This table holds calculated surface energy and mean nearest-neighbour distance for 8 films that contain palladium. The calculations used EAM as implemented in LAMMPS 22 Jul 2025.

| crystal | crystal structure | film | surface energy (J/m²) | mean nearest-neighbour distance (Å) |
|---|---|---|---|---|
| PdPt(110) | P4/mmm | 13.6 Å | 2.01 | 2.701 |
| AuPd(100) | P4/nmm | 5.7 Å | 1.36 | 2.696 |
| PdPt3Mo2(110) | Pmm2 | 9.0 Å | 1.93 | 2.687 |
| CoPd3(111) | Cu3Au type | 8.9 Å | 1.59 | 2.641 |
| Co4Pd(010) | Immm | 3.5 Å | 2.04 | 2.496 |
| CoNi2Pd(010) | C2/m | 7.8 Å | 1.92 | 2.490 |
| Ni4Pd(100) | C2/m | 7.2 Å | 1.81 | 2.464 |
| FeCo2Pd(110) | P4mm | 3.7 Å | 1.88 | 2.452 |

The mean nearest-neighbour distance and the surface energy show no consistent connection here. AuPd(100) sits at the bottom in surface energy with 1.36 J/m². Co4Pd(010) sits at the top with 2.04 J/m². Although AuPd(100) and PdPt3Mo2(110) are close in mean nearest-neighbour distance (2.696 Å and 2.687 Å), the surface energy of AuPd(100) is 1.36 J/m² and that of PdPt3Mo2(110) is 1.93 J/m².